Point defects in crystals that contain titanium: change in volume per atom, distance to the site's neighbours and density of states near the Fermi level

The change in volume per atom, distance to the site's neighbours and density of states near the Fermi level given here for 9 point defects in crystals that contain titanium are computed values. They come from PBE calculations carried out with CP2K.

```
crystal      crystal structure    defect  change in volume (%)  mean distance to neighbours (Å)  DOS within 0.4 eV of the Fermi level (states/eV per atom)
TiMn2                 P6_3/mmc    25% Hf                  2.71                           2.8639                                                        1.3
TiVRuC                   P-3m1    25% Ir                  0.08                           2.8216                                                        0.7
Ti2Al5                    R-3m     5% Si                 −0.72                           2.8594                                                        0.7
Ti3NbSi2Ge2               Pmmm  12.5% Sb                  2.37                           2.9932                                                        0.6
Ti3NbC4                   R-3m   6.25% P                  3.07                           2.3590                                                        0.3
Ti4AlSi3                I4/mmm    25% Ta                  1.93                           2.7827                                                        0.6
TiAl                    P4/mmm    25% Zr                  5.27                           2.8922                                                        0.9
Ti3NbAl2C2                P3m1  12.5% Ge                  3.62                           2.3574                                                        0.4
TiSi                      Pnma    25% Ge                  2.22                           2.6283                                                        0.4
```

Of all crystals listed, Ti3NbSi2Ge2 with 12.5% Sb has the largest distance to the site's neighbours (2.9932 Å). Ti3NbAl2C2 with 12.5% Ge has the smallest distance to the site's neighbours (2.3574 Å). In this table, density of states near the Fermi level and distance to the site's neighbours mostly rise together. A few crystals may depart from this. TiMn2 with 25% Hf and Ti3NbSi2Ge2 with 12.5% Sb run against this trend. TiMn2 with 25% Hf has the higher density of states near the Fermi level (1.3 states/eV per atom against 0.6 states/eV per atom). Yet its distance to the site's neighbours is smaller, at 2.8639 Å against 2.9932 Å. Of the crystals listed, 3 contain carbon. These have a mean distance to the site's neighbours of 2.5127 Å, compared with 2.8366 Å for the remainder.